Listed here are 12 crystals that contain bismuth together with their elastic constant C13, density and elastic constant C44, each obtained from a PET-OMat-S calculation in UPET.

```json
[
  {"crystal": "InFeBi2O6", "structure": "R3", "C13 (GPa)": 51.94, "density (g/cm³)": 8.167, "C44 (GPa)": 38.4},
  {"crystal": "Cu2BiSb", "structure": "P-6m2", "C13 (GPa)": 56.76, "density (g/cm³)": 9.152, "C44 (GPa)": 25.9},
  {"crystal": "Ni3Bi3S8", "structure": "R-3m", "C13 (GPa)": 53.29, "density (g/cm³)": 5.942, "C44 (GPa)": 21.9},
  {"crystal": "ScFeBi2O6", "structure": "R3", "C13 (GPa)": 50.52, "density (g/cm³)": 7.577, "C44 (GPa)": 45.0},
  {"crystal": "TiAlBi2O6", "structure": "R3", "C13 (GPa)": 65.32, "density (g/cm³)": 8.043, "C44 (GPa)": 45.2},
  {"crystal": "GaInBiP", "structure": "R3m", "C13 (GPa)": 19.82, "density (g/cm³)": 5.920, "C44 (GPa)": 19.2},
  {"crystal": "AgAu2Bi", "structure": "P-6m2", "C13 (GPa)": 67.95, "density (g/cm³)": 12.430, "C44 (GPa)": 19.4},
  {"crystal": "NbSiBi", "structure": "P4/nmm", "C13 (GPa)": 69.89, "density (g/cm³)": 9.164, "C44 (GPa)": 96.3},
  {"crystal": "InAg2BiSb2", "structure": "R3m", "C13 (GPa)": 42.56, "density (g/cm³)": 7.872, "C44 (GPa)": 3.5},
  {"crystal": "Zr2Co2BiSb", "structure": "R3m", "C13 (GPa)": 77.70, "density (g/cm³)": 8.950, "C44 (GPa)": 87.0},
  {"crystal": "AlBiO3", "structure": "R3c", "C13 (GPa)": 40.49, "density (g/cm³)": 8.281, "C44 (GPa)": 57.4},
  {"crystal": "Y2BiSb", "structure": "R-3m", "C13 (GPa)": 40.82, "density (g/cm³)": 6.845, "C44 (GPa)": 42.6}
]
```

The elastic constant C13 and the density tend to rise together: a higher elastic constant C13 usually comes with a higher density. Ni3Bi3S8 goes against this trend. Its elastic constant C13 is higher than that of AlBiO3, 53.29 GPa against 40.49 GPa. Yet its density is lower, 5.942 g/cm³ against 8.281 g/cm³. Of all entries, GaInBiP has the lowest density at 5.920 g/cm³, and AgAu2Bi the highest at 12.430 g/cm³.